The table gives shear modulus, Fermi velocity and bulk modulus for 16 crystals of space group P4/mmm, calculated with PBE in VASP 6.6.1.

| crystal | shear modulus (GPa) | mean Fermi velocity (×10⁵ m/s) | bulk modulus (GPa) |
|---|---|---|---|
| Zn2CuAg | 27.8 | 12.0 | 100.96 |
| ZrHfCN | 182.1 | 8.4 | 245.56 |
| InCuTe2 | 25.7 | 6.7 | 53.32 |
| NaInSe | 9.9 | 6.3 | 18.77 |
| ScHfRu2 | 80.9 | 6.1 | 168.44 |
| MgHgS2 | 27.6 | 5.3 | 71.67 |
| HfAl | 62.2 | 5.1 | 111.27 |
| Fe2PdPt | 85.5 | 4.6 | 184.49 |
| TiTaMo2 | 34.7 | 4.4 | 196.21 |
| TiNiSi2 | 44.3 | 4.2 | 155.49 |
| CuRu3 | 121.6 | 3.8 | 246.82 |
| Ni2CN | 62.3 | 3.4 | 250.24 |
| ZrTiGe2 | 35.9 | 3.4 | 107.83 |
| TiAlCu2 | 49.1 | 3.3 | 124.72 |
| NiAu | 29.5 | 2.8 | 160.21 |
| Cr2CN | 131.3 | 2.5 | 244.79 |

Shear modulus ranges from 9.9 GPa for NaInSe to 182.1 GPa for ZrHfCN. As a rule, though not in every case, the crystals with a higher bulk modulus also have a higher shear modulus. An exception is TiTaMo2. Its bulk modulus, 196.21 GPa, is higher than that of HfAl, 111.27 GPa, but its shear modulus, 34.7 GPa, is lower than the 62.2 GPa of HfAl. For ZrHfCN and Ni2CN the bulk moduli are nearly equal, 245.56 GPa and 250.24 GPa, while the shear moduli differ clearly, 182.1 GPa and 62.3 GPa. For the 3 crystals that contain carbon, the shear modulus averages 125.2 GPa. The remaining crystals average 48.8 GPa.